These 18 crystals of space group Imm2 that contain tellurium are listed with their lattice parameter a and Young's modulus, which we calculated with PBE in VASP 6.6.1.

| crystal | a (Å) | Young's modulus (GPa) |
|---|---|---|
| Zn3Cd2TeSe4 | 4.23 | 52.54 |
| Zn4HgTeSe4 | 4.19 | 58.83 |
| MgZn2TeS2 | 4.07 | 59.13 |
| ZnCdHgTe3 | 4.58 | 40.06 |
| Zn5TeSeS3 | 4.01 | 74.73 |
| Zn2CdTeS2 | 4.10 | 57.54 |
| Zn5TeSe3S | 4.09 | 68.59 |
| Cd2HgTe3 | 4.70 | 34.07 |
| Zn3Te2Se | 4.27 | 60.82 |
| Zn4HgTe5 | 4.44 | 52.01 |
| TaNbTeC | 3.20 | 223.75 |
| ZnHg2Te3 | 4.59 | 40.56 |
| Mg4HgTe5 | 4.64 | 33.61 |
| MgZn4Te4Se | 4.35 | 51.70 |
| Cd4HgTe5 | 4.69 | 35.04 |
| MgCd2Te2S | 4.49 | 37.97 |
| Zn4CdTe4S | 4.34 | 55.41 |
| Cd3Te2Se | 4.59 | 36.98 |

As the lattice parameter a goes up, the Young's modulus mostly goes down. Take Zn3Te2Se and Zn2CdTeS2: the lattice parameter a is larger for Zn3Te2Se (4.27 Å against 4.10 Å), but the Young's modulus is higher (60.82 GPa against 57.54 GPa). ZnHg2Te3 and MgCd2Te2S break the trend too: ZnHg2Te3 has the larger lattice parameter a, 4.59 Å against 4.49 Å, yet its Young's modulus is higher, 40.56 GPa against 37.97 GPa. The Young's modulus spans from Mg4HgTe5, at 33.61 GPa, to TaNbTeC, at 223.75 GPa.